# Table of density of states near the Fermi level, band gap, maximum zone-centre phonon frequency without LO shift and elastic constant C12 for crystals of four elements

The table lists the density of states near the Fermi level, band gap, maximum zone-centre phonon frequency without LO shift and elastic constant C12 of 11 crystals of four elements, calculated with HSE06 in the unnamed code.

| crystal | structure | DOS within 0.2 eV of the Fermi level (states/eV per atom) | band gap (eV) | max. phonon at Γ, no LO shift (cm⁻¹) | C12 (GPa) |
|---|---|---|---|---|---|
| SrZnCuGe2 | I-4m2 | 0.179 | 0.0 | 227 | 24.6 |
| HfMoSi2C4 | P3m1 | 0.196 | 0.0 | 784 | 116.3 |
| Al4Co2AgRu | I4/mmm | 0.182 | 0.0 | 400 | 109.7 |
| Ba2TiTaO6 | Fm-3m | 0.193 | 0.0 | 744 | 112.7 |
| HfTa3CN3 | Pm-3m | 0.376 | 0.0 | 602 | 167.1 |
| Al4Co2RhRu | I4/mmm | 0.158 | 0.0 | 442 | 114.8 |
| Zr3HfCN3 | Pm-3m | 0.233 | 0.0 | 562 | 122.3 |
| SrCuAgGe2 | I-4m2 | 0.283 | 0.0 | 215 | 24.1 |
| HfTi3CN3 | Pm-3m | 0.300 | 0.0 | 622 | 149.6 |
| VMoSi2C4 | P3m1 | 0.291 | 0.0 | 847 | 159.2 |
| Al4Co2CuRu | I4/mmm | 0.171 | 0.0 | 400 | 95.6 |

No crystal in the table exceeds the elastic constant C12 of HfTa3CN3, which is 167.1 GPa, and none falls below that of SrCuAgGe2, which is 24.1 GPa. Crystals with a higher elastic constant C12 tend to have a higher maximum zone-centre phonon frequency without LO shift. Compare HfTa3CN3 (elastic constant C12 167.1 GPa, maximum zone-centre phonon frequency without LO shift 602 cm⁻¹) with HfMoSi2C4 (elastic constant C12 116.3 GPa, maximum zone-centre phonon frequency without LO shift 784 cm⁻¹). The elastic constant C12 is higher for HfTa3CN3, but the maximum zone-centre phonon frequency without LO shift is lower, contrary to the tendency. Likewise, Zr3HfCN3 has a higher elastic constant C12 than Ba2TiTaO6 (122.3 GPa versus 112.7 GPa), while the maximum zone-centre phonon frequency without LO shift of Zr3HfCN3 is lower (562 cm⁻¹ versus 744 cm⁻¹).